In this exercise we examine 15 point defects in crystals that contain hafnium. The table reports their change in volume per atom and distance to the site's neighbours, each calculated with PET-OMat-S as implemented in UPET.

| crystal | crystal structure | defect | change in volume (%) | mean distance to neighbours (Å) |
|---|---|---|---|---|
| ZrHfC2 | R-3m | 25% F | 21.76 | 2.6868 |
| Hf3Si3N8 | R3 | S-doped, cell of 28 atoms | 6.28 | 2.2606 |
| ZrHf7C8 | P4/mmm | 12.5% S | 4.87 | 2.4162 |
| HfTiN2 | C2 | 16.7% Bi | 3.58 | 2.3925 |
| HfO2 | P2_1/c | 6.25% F | 1.07 | 2.3064 |
| HfSn3O8 | Pmmm | N-doped, cell of 24 atoms | 1.01 | 2.1380 |
| HfAl2 | cubic Laves | 25% Au | 0.94 | 2.6317 |
| HfSn3S8 | R-3m | P-doped, cell of 48 atoms | 0.52 | 2.6084 |
| ZrHf | R-3m | 12.5% Sc | 0.27 | 3.1969 |
| Hf4CN3 | Cmmm | 6.25% Zr | 0.25 | 2.3104 |
| HfMoN2 | P-6 | 16.7% Zr | 0.18 | 2.1343 |
| Hf8C5 | R-3m | 3.12% Zr | 0.12 | 2.2976 |
| HfTi2CN2 | P3m1 | Na-doped, cell of 24 atoms | -0.38 | 2.3193 |
| Hf5Ga3 | P6_3/mcm | 10% Nb | -1.25 | 3.2199 |
| HfTiS4 | Cmmm | V-doped, cell of 24 atoms | -2.99 | 2.4035 |

Among these crystals, ZrHfC2 with 25% F has the largest change in volume per atom and V-doped HfTiS4 the smallest. In this table, the change in volume per atom and the distance to the site's neighbours show no clear relation to each other. The mean change in volume per atom is 8.97 % among the 3 crystals that contain zirconium and 0.78 % among the rest.